For 17 crystals of three elements I calculated the maximum atomic spin moment and degree of spin polarisation near the Fermi level with r2SCAN, running the calculations in VASP. The table lists the results. The structures used here had already been relaxed with LDA. Unlike the other columns, the mean atomic mass needs no calculation beyond the formula.

```
crystal,max. spin moment of an atom (μB),degree of spin polarisation (%),mean atomic mass (u)
TiClF (P6_3/mmc),1.06,30.5,34.10
Co3Au3Sn2 (R3m),1.89,48.2,125.64
MnFeNi6 (P4/mmm),3.52,39.7,57.87
TiNbO4 (P-4m2),0.52,97.8,34.13
Fe3Ni3Pt2 (P4mm),3.10,54.3,91.72
FeCoNi (C2/m),2.65,63.8,57.82
ZrCr4N5 (I4/mmm),2.80,23.1,36.92
HfTa2Fe (P4/mmm),1.44,2.3,149.06
MnSiSb2 (P3m1),3.79,29.4,81.64
CoWAs (P4/nmm),0.59,1.5,105.90
Fe3Pd4Pt (I4/mmm),3.39,64.6,98.54
FeNiB2 (Amm2),1.42,21.9,34.04
FeNi3Pt4 (P-4m2),3.27,56.0,126.53
Mg2CuO3 (P-3m1),0.65,100.0,26.69
InTlCo4 (P-6m2),1.94,73.2,92.49
Fe3Ni4Pt (I4/mmm),3.18,47.7,74.67
MnPdGe (P-62m),3.67,9.5,78.00
```

The degree of spin polarisation near the Fermi level and the mean atomic mass do not follow each other in any clear way here. The degree of spin polarisation near the Fermi level ranges from 1.5 % for CoWAs up to 100.0 % for Mg2CuO3.